The table below lists the minimum optical phonon frequency, volume per atom and maximum zone-centre phonon frequency without LO shift of 12 crystals that contain indium, calculated at the PBEsol level with the unnamed code. The mean atomic mass requires no calculation, as it is fixed by the chemical formula.

| crystal | mean atomic mass (u) | min. optical phonon at Γ (cm⁻¹) | volume per atom (Å³) | max. phonon at Γ, no LO shift (cm⁻¹) |
|---|---|---|---|---|
| LiInO (P-42m) | 46 | -185.89 | 16.370 | 671 |
| Sc2AlInO6 (P-6m2) | 33 | -130.23 | 11.627 | 773 |
| La6InAg (P-6m2) | 132 | -45.32 | 29.728 | 135 |
| InAu2BS4 (I-4) | 81 | -31.67 | 19.340 | 589 |
| In3AsP2 (P3m1) | 80 | 41.68 | 26.287 | 321 |
| Ga2InAs2P (P3m1) | 73 | 43.57 | 23.553 | 346 |
| InCuAu2 (P-6m2) | 143 | 45.22 | 17.029 | 206 |
| InCuTe2 (I-42d) | 108 | 48.08 | 29.560 | 180 |
| LaIn3 (Cu3Au type) | 121 | 74.27 | 26.012 | 145 |
| InCuC2O6 (R-3) | 30 | 89.03 | 10.319 | 1371 |
| ScInN2 (Pmmn) | 47 | 113.10 | 11.854 | 568 |
| InNi2BiO6 (R3) | 54 | 113.67 | 10.732 | 528 |

A lower maximum zone-centre phonon frequency without LO shift is mostly found in crystals whose volume per atom is larger. For LiInO and InNi2BiO6 the tendency does not hold. With 16.370 Å³, the volume per atom of LiInO is larger than the 10.732 Å³ of InNi2BiO6, yet its maximum zone-centre phonon frequency without LO shift, 671 cm⁻¹, is higher than 528 cm⁻¹.

For the 4 crystals that contain oxygen, the mean volume per atom amounts to 12.262 Å³, whereas the other crystals have a mean of 22.920 Å³. The largest volume per atom in the table is found for La6InAg, at 29.728 Å³, and the smallest for InCuC2O6, at 10.319 Å³.

Negative entries among the phonon frequencies in this table stand for imaginary modes, and their presence means that the corresponding structure is unstable in this form.